The following table covers 11 crystals of three elements and gives their maximum atomic spin moments as calculated with AM05 in VASP 6.6.1. Before these runs, PBE relaxes each crystal structure. The mean atomic mass does not come from the calculations. It follows directly from the formula.

| crystal | structure | max. spin moment of an atom (μB) | mean atomic mass (u) |
|---|---|---|---|
| TiRuO4 | Cmmm | 0.8 | 35.5 |
| MnZnO2 | I4_1/amd | 4.4 | 38.1 |
| Mn3AlC | Pm-3m | 1.4 | 40.8 |
| CrMoN2 | R-3m | 2.6 | 44.0 |
| Al2CoRh | P4/mmm | 0.2 | 54.0 |
| CrFeNi2 | Pmmm | 2.4 | 56.3 |
| Cs3FeF6 | Fm-3m | 4.1 | 56.9 |
| VNi2Sn | Heusler | 0.6 | 71.8 |
| VCo2Sn | Heusler | 1.0 | 71.9 |
| K2ReI6 | Fm-3m | 2.3 | 114.0 |
| Mn3Au3Sn2 | Amm2 | 3.7 | 124.1 |

At 4.4 μB, the maximum atomic spin moment of MnZnO2 is the largest in the set. Al2CoRh has the smallest, 0.2 μB. Across the table, the mean atomic mass and the maximum atomic spin moment vary without a clear connection. Similar mean atomic masses, 56.3 u for CrFeNi2 and 56.9 u for Cs3FeF6, go with distinct maximum atomic spin moments, 2.4 μB and 4.1 μB. Crystals that contain manganese, 3 in all, average 3.2 μB in maximum atomic spin moment, against 1.8 μB for the remainder.